## Data: volume per atom, net spin moment per atom and formation energy of crystals that contain silicon

Calculated volume per atom, net spin moment per atom and formation energy of 8 crystals that contain silicon are given below. Method: PBE+U. Program: VASP. The column of mean atomic mass follows directly from each formula.

| crystal | structure | volume per atom (Å³) | net moment per atom (μB) | formation energy (eV/atom) | mean atomic mass (u) |
|---|---|---|---|---|---|
| V2Zn2SiO7 | P-42_1m | 13.3 | 0.0 | -2.23 | 31.06 |
| SrMnSi2O6 | C2/c | 12.5 | 0.0 | -3.11 | 29.47 |
| Li5CrSi2O8 | C2 | 10.9 | 0.2 | -2.68 | 16.93 |
| Li5Mn3Si2O10 | P1 | 9.1 | 0.2 | -2.46 | 20.78 |
| Gd2Ni3SiGe | P2_1/c | 17.8 | 2.1 | -0.60 | 84.47 |
| Eu3Al2GaSi3 | P6_3/mmc | 23.7 | 2.4 | -0.46 | 73.76 |
| Gd2PdIrSi2 | Pmc2_1 | 19.1 | 2.4 | -0.94 | 111.55 |
| Eu3Rh2Si2 | Pbcm | 23.1 | 3.0 | -0.64 | 102.55 |

Of the crystals listed, Eu3Al2GaSi3 has the highest formation energy and SrMnSi2O6 the lowest. Volume per atom and formation energy tend to rise together: where volume per atom is larger, formation energy is mostly higher. Against the tendency: volume per atom 12.5 Å³ for SrMnSi2O6 and 9.1 Å³ for Li5Mn3Si2O10, formation energy -3.11 eV/atom and -2.46 eV/atom. The formation energy of SrMnSi2O6 is thus lower despite its larger volume per atom. The 4 crystals that contain oxygen have a mean formation energy of -2.62 eV/atom, the others one of -0.66 eV/atom.

Synthesizability is not addressed here. Some of the crystals are known only on paper.